# Results for crystals of four elements: shear modulus and minimum optical phonon frequency

For 12 crystals of four elements, the shear modulus and minimum optical phonon frequency were calculated with MACE-MPA-0. The calculations were performed with MACE 0.3.16, and the results are collected in the table.

| crystal | structure | shear modulus (GPa) | min. optical phonon at Γ (cm⁻¹) |
|---|---|---|---|
| Mg2ZnCdTe4 | Pm | 14 | 31.3 |
| Si4Ge2SnC3 | P3m1 | 21 | 19.1 |
| Li2Al2SeS3 | C2 | 22 | 98.5 |
| HfNbPb2O6 | P4mm | 39 | 36.0 |
| BaSnSeO2 | P4/mmm | 43 | −110.6 |
| LaSmPt2Rh2 | Imm2 | 44 | 61.5 |
| Zr2GaBiTe2 | P-4m2 | 48 | 65.9 |
| FeCo4CuS8 | F-43m | 58 | 119.2 |
| CaSc2ZrO6 | P2_1/c | 62 | −88.5 |
| Li2ZrWO6 | P4/m | 72 | −237.3 |
| Ta3Ni3SiGe2 | P-6 | 82 | 75.4 |
| ZrNb2MoN4 | P2/m | 134 | 20.3 |

No clear relation between the minimum optical phonon frequency and the shear modulus is apparent in this table. With 134 GPa, ZrNb2MoN4 has the highest shear modulus of all crystals in the table, whereas the shear modulus of Mg2ZnCdTe4 is lowest, at 14 GPa. Imaginary phonon frequencies are listed as negative numbers in the table. Their presence shows that the structure is not stable in the given form.